# Maximum shift of a host atom and outward shift of the neighbours for a set of point defects in crystals that contain gallium

Using VASP 6.6.1 at the PBEsol level, we obtained the maximum shift of a host atom and outward shift of the neighbours of 9 point defects in crystals that contain gallium, as listed below.

| crystal | crystal structure | defect | max. shift of a host atom (Å) | mean outward shift of neighbours (Å) |
|---|---|---|---|---|
| Al2Ga3Sb4As | R3m | Sb-on-Al antisite (next to 1 As and 3 Sb), cell of 30 atoms | 0.66 | 0.27 |
| GaBAsP | R3m | P vacancy, −1.2% biaxial strain in the (0001) plane, cell of 27 atoms | 0.45 | 0.17 |
| Ga5InAs4P2 | Pm | As-on-Ga antisite (site 5 of 5), cell of 24 atoms | 0.19 | 0.10 |
| GaIn2As2P | Imm2 | In-on-Ga antisite, cell of 30 atoms | 0.15 | 0.15 |
| Ga3AlN4 | Pm | N vacancy (site 1 of 4), cell of 31 atoms | 0.12 | -0.03 |
| Sc2AlGa2N5 | R-3m | Sc-on-Al antisite, cell of 40 atoms | 0.07 | 0.07 |
| MnGa4 | Im-3m | Ga-on-Mn antisite, cell of 30 atoms | 0.07 | 0.06 |
| LaGa2 | P6/mmm | Ga vacancy, cell of 23 atoms | 0.06 | -0.06 |
| Sc3GaN4 | Pmmm | Sc-on-Ga antisite, cell of 32 atoms | 0.04 | 0.02 |

A larger outward shift of the neighbours is, for most entries, accompanied by a larger maximum shift of a host atom. Exceptions do occur. The Sc-on-Al antisite in Sc2AlGa2N5 has a larger outward shift of the neighbours than the N vacancy in Ga3AlN4 (0.07 Å against -0.03 Å), yet its maximum shift of a host atom is smaller (0.07 Å against 0.12 Å). The 4 crystals that contain arsenic have a mean outward shift of the neighbours of 0.17 Å, compared with 0.01 Å for the rest. The Sb-on-Al antisite in Al2Ga3Sb4As shows the largest outward shift of the neighbours in the set, 0.27 Å, and the Ga vacancy in LaGa2 the smallest, -0.06 Å.